**Crystals that contain nickel, calculated shear modulus, volume per atom, elastic constant C33 and maximum zone-centre phonon frequency without LO shift**

Calculations with PET-OMat-S in UPET 0.3.1 gave the shear modulus, volume per atom, elastic constant C33 and maximum zone-centre phonon frequency without LO shift of 10 crystals that contain nickel, which are listed here. These calculations do not establish whether all of the crystals can be made. Some of them exist only on paper.

```
crystal,structure,shear modulus (GPa),volume per atom (Å³),C33 (GPa),"max. phonon at Γ, no LO shift (cm⁻¹)"
Mn4In5Ni,P4/mmm,37,17.11,90,199
Lu2NiSi3,P-6m2,45,17.48,113,448
InNi9Sn2,P-6m2,21,14.11,207,251
Co2NiIr,P4/mmm,113,11.87,209,236
Mn9Ni2Pt,P4/mmm,96,11.85,221,253
Ni2PdPt,P4mm,72,13.19,224,255
Nb8Ni2SiSb,P422,72,17.12,248,417
TiNbAl2Ni4,R-3m,53,13.10,273,309
TaCoNiSi2,I-4m2,85,12.82,319,541
NiRu2,CdI2 type,127,13.00,469,241
```

Where the shear modulus is higher, the volume per atom is usually smaller. The tendency does not hold for Lu2NiSi3 and InNi9Sn2. Although Lu2NiSi3 has the higher shear modulus, 45 GPa compared with 21 GPa, its volume per atom of 17.48 Å³ is larger than the 14.11 Å³ of InNi9Sn2. The highest shear modulus in the table belongs to NiRu2, at 127 GPa. The lowest shear modulus belongs to InNi9Sn2, at 21 GPa.